The table below lists the density of states near the Fermi level, surface energy and work function of 7 films with (001) faces that contain silicon, all calculated with LDA in CP2K.

```json
[
  {"crystal": "TiCoSi(001)", "crystal structure": "Pnma", "film": "10.2 Å", "DOS within 0.2 eV of the Fermi level (states/eV per atom)": 1.03, "surface energy (J/m²)": 3.190, "work function (eV)": 3.83},
  {"crystal": "TiSi(001)", "crystal structure": "Pnma", "film": "10.0 Å", "DOS within 0.2 eV of the Fermi level (states/eV per atom)": 0.81, "surface energy (J/m²)": 2.872, "work function (eV)": 4.21},
  {"crystal": "VSi2(001)", "crystal structure": "Fddd", "film": "10.4 Å", "DOS within 0.2 eV of the Fermi level (states/eV per atom)": 0.77, "surface energy (J/m²)": 2.408, "work function (eV)": 4.62},
  {"crystal": "TiSiGe(001)", "crystal structure": "C2/c", "film": "4.4 Å", "DOS within 0.2 eV of the Fermi level (states/eV per atom)": 0.72, "surface energy (J/m²)": 1.903, "work function (eV)": 4.04},
  {"crystal": "Co3Ni2Si10(001)", "crystal structure": "C2/m", "film": "8.0 Å", "DOS within 0.2 eV of the Fermi level (states/eV per atom)": 0.49, "surface energy (J/m²)": 2.217, "work function (eV)": 5.21},
  {"crystal": "NiSi(001)", "crystal structure": "P2_13", "film": "6.7 Å", "DOS within 0.2 eV of the Fermi level (states/eV per atom)": 0.36, "surface energy (J/m²)": 1.209, "work function (eV)": 4.77},
  {"crystal": "TiSi2(001)", "crystal structure": "Cmcm", "film": "9.0 Å", "DOS within 0.2 eV of the Fermi level (states/eV per atom)": 0.34, "surface energy (J/m²)": 1.973, "work function (eV)": 4.72}
]
```

Of all the entries, Co3Ni2Si10(001) shows the largest work function (5.21 eV) and TiCoSi(001) the smallest (3.83 eV). As a rough rule in this table, the density of states near the Fermi level is lower for crystals whose work function is larger, although not every pair follows it. The trend breaks for Co3Ni2Si10(001) relative to TiSi2(001), where a larger work function (5.21 eV rather than 4.72 eV) comes with a density of states near the Fermi level that is higher, namely 0.49 states/eV per atom rather than 0.34 states/eV per atom. For the 4 crystals that contain titanium, the mean work function is 4.20 eV. The rest of the table averages 4.87 eV.